Listed: Debye temperature, longitudinal speed of sound and maximum atomic spin moment of 11 crystals that contain selenium. All values were calculated with PBEsol in the unnamed plane-wave code.

```
crystal       structure  elastic Debye temperature (K)  longitudinal speed of sound (km/s)  max. spin moment of an atom (μB)
MnSe             Cmc2_1                         178.48                                3.71                               3.9
FeCu3Se2S2         Cmm2                         247.70                                3.62                               2.5
Ba2Fe2Se2OF2     I4/mmm                         301.43                                4.36                               3.3
MgCr2Se4         spinel                         266.76                                4.61                               2.8
FeCu3Se2S2        P-42m                         244.35                                3.58                               2.7
MoSe2              Pa-3                         324.66                                4.95                               1.5
Ba2Fe2H2Se2O     I4/mmm                         297.71                                4.19                               3.2
FeCu3Se4          P-43m                         213.04                                3.19                               2.6
SrMnSeO6           P312                         493.56                                6.36                               2.4
MgCr4CdSe8        F-43m                         259.40                                4.47                               2.8
MnSeO4             Cmcm                         378.44                                4.89                               4.0
```

- The maximum atomic spin moment of MnSeO4, 4.0 μB, is the largest maximum atomic spin moment in the table. At the other end stands MoSe2 with 1.5 μB.
- The maximum atomic spin moment does not follow the Debye temperature in any clear way here.
- Mean maximum atomic spin moment: 3.4 μB for the 3 crystals that contain manganese, 2.7 μB for all others.